Calculations with PBEsol, run in ABINIT, supply the volume per atom and minimum direct gap of the 8 crystals that contain sulfur in the table.

| crystal | volume per atom (Å³) | minimum direct gap (eV) |
|---|---|---|
| Na2SO4 (Cmcm) | 12.491 | 5.32 |
| BeS (wurtzite) | 14.193 | 5.02 |
| BaSO3 (P2_1/m) | 16.031 | 4.30 |
| Li2S (antifluorite) | 15.121 | 4.19 |
| KLiH2S2 (P-4m2) | 19.441 | 2.99 |
| Ag2S (Pn-3m) | 25.345 | 1.63 |
| Ca2SO (Pmma) | 17.808 | 0.89 |
| CdPbSeS (R3m) | 23.853 | 0.84 |

On the whole, the minimum direct gap falls as the volume per atom rises: where the volume per atom is larger, the minimum direct gap is mostly smaller. Compare BaSO3 with Li2S: the volume per atom of BaSO3, 16.031 Å³, exceeds that of Li2S, 15.121 Å³, yet the minimum direct gap of BaSO3, 4.30 eV, is larger than the 4.19 eV of Li2S. Of the crystals in the table, 3 contain oxygen. Their mean volume per atom is 15.443 Å³, against 19.591 Å³ for the remainder. The volume per atom ranges from 12.491 Å³ for Na2SO4 to 25.345 Å³ for Ag2S.